## Calculated maximum shift of a host atom and gap between filled and empty levels, point defects in crystals that contain lanthanum

Runs in the unnamed plane-wave code with PBE gave the maximum shift of a host atom and gap between filled and empty levels of the 9 point defects in crystals that contain lanthanum listed in the table.

```
crystal      crystal structure                                               defect  max. shift of a host atom (Å)  gap between filled and empty levels (eV)
La2Ti2O7                Cmc2_1                     F interstitial, cell of 45 atoms                            0.9                                       0.8
La2O3                    P-3m1            O vacancy (4-fold site), cell of 29 atoms                            0.1                                       0.5
La2AlFeO6                  R-3                         Al vacancy, cell of 39 atoms                            0.2                                       0.3
LaSc2GaO6                   R3           Sc vacancy (site 1 of 2), cell of 39 atoms                            0.5                                       0.2
LaGd3O6                     Pm           Gd vacancy (site 2 of 3), cell of 29 atoms                            0.5                                       0.0
La3Mg3Ga2Tl                 P3                  Ga-on-Mg antisite, cell of 27 atoms                            0.1                                       0.0
LaSc3N4                   Cmmm  N vacancy (next to 2 La and 4 Sc), cell of 31 atoms                            0.3                                       0.0
LaYNb2O8                    C2           Nb vacancy (site 1 of 2), cell of 23 atoms                            0.6                                       0.0
Ba2LaTaO6                  R-3                    Li interstitial, cell of 31 atoms                            0.5                                       0.0
```

Comparing the maximum shift of a host atom with the gap between filled and empty levels gave no clear pattern for this set.